Lattice parameter c and volume per atom computed for crystals of space group I-42d that contain sulfur

This table holds lattice parameter c and volume per atom for 10 crystals of space group I-42d that contain sulfur, each obtained from r2SCAN calculations run in VASP.

| crystal | c (Å) | volume per atom (Å³) |
|---|---|---|
| Al2CS | 9.676 | 15.17 |
| Be2SeS | 10.032 | 15.80 |
| TiS2 | 10.062 | 25.83 |
| AgGaS2 | 10.404 | 21.49 |
| AlCuS2 | 10.465 | 18.32 |
| Cu2TeS | 10.981 | 20.73 |
| CuInS2 | 11.130 | 21.20 |
| TlCuS2 | 11.255 | 22.24 |
| InAuS2 | 11.488 | 24.12 |
| Cd2SeS | 12.010 | 27.12 |

The lattice parameter c is largest for Cd2SeS at 12.010 Å and smallest for Al2CS at 9.676 Å. The lattice parameter c and the volume per atom tend to increase together across the table. Counterexample: CuInS2, lattice parameter c 11.130 Å, volume per atom 21.20 Å³, against TiS2, lattice parameter c 10.062 Å, volume per atom 25.83 Å³. The lattice parameter c is larger for CuInS2, the volume per atom smaller. Likewise, Cu2TeS has a larger lattice parameter c than AgGaS2, with 10.981 Å against 10.404 Å, but a smaller volume per atom, with 20.73 Å³ against 21.49 Å³. A pair close in lattice parameter c is Be2SeS and TiS2 (10.032 Å, 10.062 Å). Their volumes per atom are 15.80 Å³ and 25.83 Å³.